# Exercise on crystals of space group C2/m: formation energy, density and volume per atom

For this exercise we calculated the formation energy, density and volume per atom of 12 crystals of space group C2/m with SevenNet-l3i5, using SevenNet, and collected the results in the table. The column with the mean atomic mass comes straight from the formula, not from the calculations.

\begin{tabular}{lrrrr}
\hline
crystal & formation energy (eV/atom) & density (g/cm³) & volume per atom (Å³) & mean atomic mass (u) \\
\hline
HfWMo2N4 & -0.632 & 11.85 & 10.69 & 76 \\
Lu3In2P5 & -0.903 & 7.12 & 21.21 & 91 \\
MgBi2O6 & -1.077 & 6.86 & 14.48 & 60 \\
Zr6As5C & -1.073 & 6.67 & 19.37 & 78 \\
La2ScAlO6 & -3.400 & 6.00 & 12.34 & 45 \\
HfSi3O8 & -2.717 & 5.96 & 9.08 & 33 \\
CaZrCo4Si4 & -0.730 & 5.62 & 14.18 & 48 \\
In2Si2O7 & -2.247 & 4.84 & 12.41 & 36 \\
Nb2Se5 & -0.463 & 3.96 & 34.79 & 83 \\
Mg4ZrTiO8 & -2.883 & 3.71 & 11.64 & 26 \\
Al2O3 & -3.011 & 3.51 & 9.65 & 20 \\
Ba4Mg2P3Cl3 & -1.386 & 3.48 & 31.71 & 66 \\
\hline
\end{tabular}

The volume per atom ranges from 9.08 Å³ for HfSi3O8 to 34.79 Å³ for Nb2Se5. In most cases, the crystal with the larger volume per atom also has the higher mean atomic mass. Compare CaZrCo4Si4 with HfWMo2N4. Although CaZrCo4Si4 has the larger volume per atom of the two (14.18 Å³ against 10.69 Å³), its mean atomic mass of 48 u is lower than the 76 u of HfWMo2N4. The 6 crystals that contain oxygen have a mean volume per atom of 11.60 Å³, the others one of 21.99 Å³.